The following table gives calculated values of mean nearest-neighbour distance, heat capacity at 300 K and elastic constant C44 for 14 crystals that contain indium. All calculations used PET-OMAD-S and were run in UPET.

```
crystal      structure  mean nearest-neighbour distance (Å)  isobaric heat capacity at 300 K (J/(K·mol of atoms))  C44 (GPa)
In3Pd2           P-3m1                                2.732                                                  25.0       35.0
Li2InAu          F-43m                                2.786                                                  23.4       40.1
In3P2N           I-4m2                                2.379                                                  22.0       43.0
InBP2             P3m1                                2.121                                                  20.3       44.5
LiInTe2          I-42d                                2.743                                                  23.7       16.0
In2Pt     antifluorite                                2.760                                                  24.9       28.1
In2HgSe4           I-4                                2.614                                                  24.2       23.6
ScInN2           P-4m2                                2.109                                                  19.3       55.1
Sc3InB           Pm-3m                                2.510                                                  22.5       39.5
InBP2            P-4m2                                2.164                                                  20.1       76.9
Ga3InP4          P-4m2                                2.385                                                  22.2       49.7
InSb       zinc blende                                2.822                                                  24.2       30.7
InBO3             R-3c                                1.539                                                  16.3       67.2
GaInN2            P3m1                                1.996                                                  19.0       55.4
```

The elastic constant C44 and the heat capacity at 300 K tend to run in opposite directions: where the elastic constant C44 is higher, the heat capacity at 300 K is usually lower. Compare In3Pd2 and LiInTe2: the elastic constant C44 is 35.0 GPa for In3Pd2 and 16.0 GPa for LiInTe2, so In3Pd2 has the higher elastic constant C44. Its heat capacity at 300 K, however, is higher: 25.0 J/(K·mol of atoms) against 23.7 J/(K·mol of atoms).